**Computed Poisson's ratio and minimum optical phonon frequency for a set of crystals that contain molybdenum**

We compute the Poisson's ratio and minimum optical phonon frequency of 10 crystals that contain molybdenum with PET-OMAD-S, using UPET, and collect the results in the table below. The mean atomic mass column reflects the composition only and is not a result of the calculations.

```
crystal             Poisson's ratio  min. optical phonon at Γ (cm⁻¹)  mean atomic mass (u)
TiAlMoC (P-6m2)                0.22                            86.09                    46
Ti3Mo3P4C2 (P-3m1)             0.26                            83.04                    48
Ti2MoCN2 (Imm2)                0.26                           171.66                    39
ZrMoC2 (P-6m2)                 0.26                           169.01                    53
ZrMo3C2N2 (P-3m1)              0.27                           104.33                    54
Ti4Mo3N7 (C2/m)                0.30                           120.43                    41
Ti3MoSi2Ge2 (Pmm2)             0.31                           104.62                    55
NbMo2 (CdI2 type)              0.35                           189.56                    95
Ti2RuMo (P4/mmm)               0.36                           145.84                    73
TiNbMo2 (F-43m)                0.39                           183.28                    83
```

The mean atomic mass and the Poisson's ratio follow a common trend: where the mean atomic mass is higher, the Poisson's ratio is usually higher too. The trend does not hold for ZrMoC2 and Ti4Mo3N7. Although the mean atomic mass of ZrMoC2 is higher (53 u against 41 u), its Poisson's ratio is lower (0.26 against 0.30).

We split the table into the 5 crystals that contain carbon and the others. Their mean Poisson's ratio is 0.25 and 0.34, respectively. The highest Poisson's ratio belongs to TiNbMo2 (0.39) and the lowest Poisson's ratio to TiAlMoC (0.22).

Calculations of this kind leave open whether each of these crystals can be synthesised. Some of them exist only as computed structures.